### Computed distance to the site's neighbours and change in volume per atom of point defects in crystals that contain tantalum

We calculated the distance to the site's neighbours and change in volume per atom of 8 point defects in crystals that contain tantalum. The method was MACE-MPA-0, and the program was MACE 0.3.16. The results are in the table.

```
crystal   crystal structure                      defect  mean distance to neighbours (Å)  change in volume (%)
TaMo4                  I4/m  Hf-doped, cell of 25 atoms                           2.8015                  0.59
TaGe2                P6_222                    16.7% Zn                           2.7861                 −0.77
TaNbCo6               Fm-3m  Zr-doped, cell of 32 atoms                           2.6327                  1.08
Ta2NbP3                Amm2   W-doped, cell of 30 atoms                           2.4741                 −0.77
CaTa4O11             P6_322   P-doped, cell of 32 atoms                           2.4433                  2.00
TaNbN                P4/nmm   O-doped, cell of 24 atoms                           2.2885                  0.32
TaNbC2                P-6m2                       25% O                           2.1377                 −1.13
BaTaO3     cubic perovskite                      25% Nb                           2.1062                  0.46
```

In these crystals, the distance to the site's neighbours did not follow the change in volume per atom in any clear way. P-doped CaTa4O11 had the largest change in volume per atom in the table, 2.00 %. TaNbC2 with 25% O had the smallest, −1.13 %.